### Data set: defect formation energy and outward shift of the neighbours of tin vacancies

For each of 16 tin vacancies, the file records the defect formation energy and outward shift of the neighbours as calculated with r2SCAN using the unnamed plane-wave code.

| crystal | crystal structure | defect | defect formation energy (eV) | mean outward shift of neighbours (Å) |
|---|---|---|---|---|
| Si5Ge3Sn6 | Cm | Sn vacancy (site 6 of 6), cell of 27 atoms | 1.3 | −0.67 |
| GeSn | Pmma | Sn vacancy, cell of 31 atoms | 1.9 | −0.42 |
| Ge7Sn | Amm2 | Sn vacancy, cell of 31 atoms | 2.4 | −0.34 |
| ScAgSn | P-62m | Sn vacancy (next to 6 Ag and 3 Sc), cell of 26 atoms | 1.6 | −0.32 |
| Si2Ge3Sn | P3m1 | Sn vacancy, cell of 23 atoms | 2.2 | −0.30 |
| SiGe4Sn3 | Cm | Sn vacancy (site 2 of 3), cell of 31 atoms | 2.0 | −0.20 |
| BeCdSn2As4 | I-42m | Sn vacancy, cell of 31 atoms | 4.0 | −0.20 |
| Ni3Cu2AgSn2 | Cmmm | Sn vacancy (site 1 of 2), cell of 31 atoms | 1.9 | −0.10 |
| NiCuPd4Sn2 | Pmmm | Sn vacancy, cell of 31 atoms | 2.2 | −0.04 |
| Zr5CuSn3 | P6_3/mcm | Sn vacancy, cell of 35 atoms | 4.1 | −0.03 |
| SiSn | Ama2 | Sn vacancy (next to 2 Si and 2 Sn), cell of 47 atoms | 0.4 | −0.01 |
| Ti3Sn | Cu3Au type | Sn vacancy, cell of 31 atoms | 3.8 | 0.01 |
| Sn4As3 | R-3m | Sn vacancy (6-fold site), cell of 27 atoms | 0.6 | 0.06 |
| GeSn3O8 | Cmmm | Sn vacancy (site 1 of 2), cell of 47 atoms | 13.1 | 0.07 |
| WSnO4 | I4_1md | Sn vacancy, cell of 23 atoms | −0.4 | 0.12 |
| MgSnO2 | P2_1/m | Sn vacancy, cell of 31 atoms | 3.8 | 0.21 |

Within this table, outward shift of the neighbours and defect formation energy show no clear relationship. At 13.1 eV, the defect formation energy of the Sn vacancy in GeSn3O8 is the highest in the table, whereas that of the Sn vacancy in WSnO4, at −0.4 eV, is the lowest.

Defect energies are given for neutral defects, with atoms exchanged with the pure elements.